This brief covers 12 crystals that contain nitrogen. For each, it gives transverse speed of sound, shear modulus and bulk modulus. The values come from PBEsol calculations run in CP2K 2026.2.

```
crystal	structure	transverse speed of sound (km/s)	shear modulus (GPa)	bulk modulus (GPa)
AlN	P6_3/mmc	5.93	120.91	203
LiZnN	half-Heusler	4.27	90.31	124
Al2InN3	P3m1	4.17	82.90	166
BaTaNO2	P4/mmm	3.93	136.96	201
ZnGeN2	R-3m	3.53	88.08	199
HfWN2	P-6	3.53	178.88	305
Ca6SiBiN2	Fm-3m	3.50	45.76	59
Ca6SiGeN2	Fm-3m	3.85	41.55	59
InN	zinc blende	2.75	51.06	133
ScIn3N4	Pm-3m	3.81	107.54	182
TiMo2N3	P-6m2	5.18	213.64	347
ScInN2	P3m1	2.99	46.80	139
```

The bulk modulus and the shear modulus tend to rise together. Crystals with a higher bulk modulus mostly have a higher shear modulus. Al2InN3 goes against this trend. Its bulk modulus is higher than that of LiZnN, 166 GPa against 124 GPa. Yet its shear modulus is lower, 82.90 GPa against 90.31 GPa.